**Log entry, films that contain tantalum: work function and density of states near the Fermi level**

For this entry we calculated the work function and density of states near the Fermi level of 13 films that contain tantalum, using r2SCAN as implemented in VASP. We did not relax the structures again here. They come from an earlier relaxation with PBEsol.

| crystal | crystal structure | film | work function (eV) | DOS within 0.2 eV of the Fermi level (states/eV per atom) |
|---|---|---|---|---|
| TaWN2(100) | Pmn2_1 | 9.2 Å | 3.742 | 0.38 |
| TaVN2(100) | Imm2 | 4.3 Å | 4.050 | 0.95 |
| TaSi2(0001) | P6_422 | 8.7 Å | 4.167 | 0.67 |
| ZrTaIr2Si2(100) | Pmn2_1 | 5.8 Å | 4.609 | 0.78 |
| Ta2W3MoSi3(010) | – | 9 Å, Mo at the surface | 4.089 | 0.71 |
| TaB(001) | Cmcm | 7.9 Å | 3.623 | 0.22 |
| TaGe2(0001) | – | 9 Å, Ta at the surface | 4.367 | 0.63 |
| Ta3Cu(111) | Cu3Au type | 4.6 Å | 4.582 | 1.30 |
| TiTaSi(001) | – | 7 Å, Ta at the surface | 4.652 | 1.05 |
| BaTaS3(10-10) | P6_3/mmc | 17.6 Å | 2.880 | 0.25 |
| ZrTa2N3(10-10) | – | 8 Å, Zr at the surface | 3.715 | 0.38 |
| TaRu(11-20) | R-3m | 8.7 Å | 3.992 | 0.98 |
| HfTaN2(11-20) | P-6m2 | 7.5 Å | 4.247 | 0.46 |

No crystal in the table has a work function above that of TiTaSi(001) (4.652 eV) or below that of BaTaS3(10-10) (2.880 eV). Where the work function is larger, the density of states near the Fermi level is usually higher too.

For TaGe2(0001) and TaRu(11-20) the rule breaks down. The work function is 4.367 eV for TaGe2(0001) and 3.992 eV for TaRu(11-20), while the density of states near the Fermi level is 0.63 states/eV per atom for TaGe2(0001) and 0.98 states/eV per atom for TaRu(11-20), so the density of states near the Fermi level of TaGe2(0001) is lower. For ZrTaIr2Si2(100) the work function is 4.609 eV and the density of states near the Fermi level is 0.78 states/eV per atom. For Ta3Cu(111) the work function is almost the same, 4.582 eV, but the density of states near the Fermi level is 1.30 states/eV per atom.